The following table summarises formation energy and minimum direct gap for 19 crystals of space group C2. The values were computed in GPAW 26.7.0 at the PBEsol level.

```
crystal,formation energy (eV/atom),minimum direct gap (eV)
ScHf2AlO7,-3.31,4.044
HfTi2O6,-3.03,3.935
HfMoO5,-2.56,1.904
Sc4N3F3,-2.53,2.123
KInP2O7,-2.13,4.019
Pb3P2O8,-1.89,3.699
SiGeSn2O8,-1.78,2.659
MgZn4CdO6,-1.57,0.697
WGe3O8,-1.53,1.059
Sc4ZnCdSe8,-1.13,1.926
GeC3O8,-1.13,3.942
AgAsO2,-0.78,2.499
MgIn2Se2S2,-0.77,1.473
Li4SiCS6,-0.71,1.494
ZnIn4CdSe8,-0.54,0.761
Sn2Se3S,-0.28,1.142
WSnS5,-0.24,0.212
LiAgP2Se6,-0.23,0.849
ZrSi5Ge6,0.18,0.400
```

A higher formation energy mostly goes with a smaller minimum direct gap. One departure from this is found for GeC3O8 compared with HfMoO5. The formation energy is higher for GeC3O8 (−1.13 eV/atom against −2.56 eV/atom), but the minimum direct gap is larger (3.942 eV against 1.904 eV).